Point defects in crystals that contain oxygen compared by maximum atomic spin moment and gap between filled and empty levels

The table lists the maximum atomic spin moment and gap between filled and empty levels of 7 point defects in crystals that contain oxygen, calculated with HSE06 in VASP. We use crystal structures that PBEsol relaxed beforehand.

```
crystal    crystal structure                        defect  max. spin moment of an atom (μB)  gap between filled and empty levels (eV)
La3ScO6                   R3    Hf-doped, cell of 30 atoms                             0.083                                      1.12
ZrO2                P4_2/nmc    Zn-doped, cell of 24 atoms                             0.267                                      0.00
AlGaIn2O6              P-6m2  In vacancy, cell of 29 atoms                             0.355                                      0.20
TiO2                P4_2/mnm  Ti vacancy, cell of 23 atoms                             0.370                                      0.00
SnO2                P4_2/mnm  Sn vacancy, cell of 23 atoms                             0.556                                      0.00
CaSO4                 P6_222   S vacancy, cell of 35 atoms                             0.845                                      2.23
BiFeO3                   R3c    Cl-doped, cell of 30 atoms                             4.113                                      0.50
```

We find no clear pattern between the gap between filled and empty levels and the maximum atomic spin moment in these crystals.